# Computed distance to the site's neighbours and change in volume per atom for point defects in crystals that contain magnesium

The table covers 17 point defects in crystals that contain magnesium. Each row gives the distance to the site's neighbours and change in volume per atom as calculated with PBEsol in VASP.

| crystal | crystal structure | defect | mean distance to neighbours (Å) | change in volume (%) |
|---|---|---|---|---|
| MgCd4Te4Se | Cm | 25% Sb | 2.7905 | −0.5 |
| SrMg2Sb2 | P-3m1 | Al-doped, cell of 30 atoms | 2.7802 | −0.6 |
| MgCuO2 | P2_1/m | Ga-doped, cell of 32 atoms | 1.9429 | 0.5 |
| MgZn3Cd4O8 | Pm | 12.5% Ga | 1.8898 | −1.7 |
| Mg2ZrO4 | Imma | La-doped, cell of 28 atoms | 2.3035 | 3.6 |
| Mg4PbAs2P2 | P4/mmm | Ge-doped, cell of 36 atoms | 3.1789 | 0.1 |
| Mg2Zn3CdO6 | P3m1 | Al-doped, cell of 36 atoms | 1.8034 | −0.2 |
| Li2Mg3As2Se | P4/mmm | 8.33% Sb | 2.8329 | 1.7 |
| Mg2SeS | R-3m | N-doped, cell of 32 atoms | 2.2519 | −2.8 |
| CaMgAsI | Pmm2 | S-doped, cell of 32 atoms | 2.5916 | −1.0 |
| MgRh2O4 | spinel | Zn-doped, cell of 28 atoms | 2.0013 | −0.2 |
| MgHg4S5 | I-4m2 | 20% P | 2.4937 | −0.9 |
| BaMg2Tl | Heusler | Sn-doped, cell of 32 atoms | 3.3300 | −0.4 |
| Mg2Hg | Pnma | Sn-doped, cell of 24 atoms | 3.0521 | 1.9 |
| MgZnO2 | C2/m | Cl-doped, cell of 36 atoms | 2.3761 | 5.7 |
| Mg | fcc | Sn-doped, cell of 27 atoms | 3.1612 | 0.0 |
| MgZn4CdO6 | P3m1 | 25% Mn | 2.0076 | 1.7 |

Cl-doped MgZnO2 has the largest change in volume per atom in the table at 5.7 %, and N-doped Mg2SeS the smallest change in volume per atom at −2.8 %. There is no clear trend between the change in volume per atom and the distance to the site's neighbours here.